Below are 8 films with (010) faces. For each, ionisation energy, electron affinity and minimum direct gap were computed with LDA in SIESTA. The structures were relaxed beforehand with HSE06.

| crystal | crystal structure | film | ionisation energy (eV) | electron affinity (eV) | minimum direct gap (eV) |
|---|---|---|---|---|---|
| SrCa4O5(010) | C2/m | 3.4 Å | 3.591 | 0.635 | 2.96 |
| SnPb4TeSe4(010) | R3m | 4.3 Å | 4.752 | 3.483 | 1.28 |
| Al2BAs3(010) | Imm2 | 17.1 Å | 4.784 | 4.204 | 0.84 |
| CaAl2O4(010) | P2_1/m | 5.7 Å | 5.689 | 1.690 | 4.00 |
| SrN6(010) | Fddd | 14.4 Å | 5.921 | 2.550 | 3.52 |
| Li3AlGa2O6(010) | Cm | 13.8 Å | 6.132 | 4.557 | 1.58 |
| Mg2CdSe3(010) | Cc | 19.0 Å | 6.332 | 4.330 | 2.00 |
| Ga2O3(010) | Pbcn | 5.0 Å | 6.763 | 5.509 | 1.25 |

The minimum direct gap of CaAl2O4(010) is the largest here, at 4.00 eV. That of Al2BAs3(010) is the smallest, at 0.84 eV. Electron affinity and minimum direct gap run in opposite directions, as a rule. A larger electron affinity mostly comes with a smaller minimum direct gap. Li3AlGa2O6(010) breaks the tendency. With 4.557 eV, its electron affinity is larger than the 4.204 eV of Al2BAs3(010). Its minimum direct gap of 1.58 eV is larger than the 0.84 eV of Al2BAs3(010).